Formation energy, Fermi velocity, density and density of states near the Fermi level of crystals that contain zirconium

For 9 crystals that contain zirconium we calculated the formation energy, Fermi velocity, density and density of states near the Fermi level with r2SCAN, using the unnamed plane-wave code. The results are collected in the table below.

```
crystal  structure  formation energy (eV/atom)  mean Fermi velocity (×10⁵ m/s)  density (g/cm³)  DOS within 0.2 eV of the Fermi level (states/eV per atom)
ZrTa         P-3m1                      0.2839                            2.79             11.0                                                       1.55
ZrNbN         P3m1                     -1.1620                            4.13              7.4                                                       0.26
ZrVC           R3m                     -0.5296                            3.21              6.2                                                       0.79
ZrAgS2         R3m                     -1.1625                            4.78              5.6                                                       0.39
YZrN2         R-3m                     -1.9877                            8.39              6.6                                                       0.23
ZrIn        P4/nmm                     -0.1762                            3.20              7.4                                                       1.22
ZrTiSi         R3m                     -0.2875                            2.53              4.7                                                       0.44
Zr2TiIn     P4/mmm                     -0.1971                            2.96              6.7                                                       0.92
ZrAs     NiAs type                     -1.2822                            4.64              6.6                                                       0.53
```

Sorting by formation energy and by Fermi velocity gives broadly opposite orders, since crystals with a higher formation energy tend to have a lower Fermi velocity. When ZrIn and ZrTiSi are compared, the tendency is reversed: ZrIn has the higher formation energy, -0.1762 eV/atom against -0.2875 eV/atom, yet its Fermi velocity is higher, 3.20 ×10⁵ m/s against 2.53 ×10⁵ m/s. The highest formation energy in the table belongs to ZrTa, and the lowest formation energy belongs to YZrN2.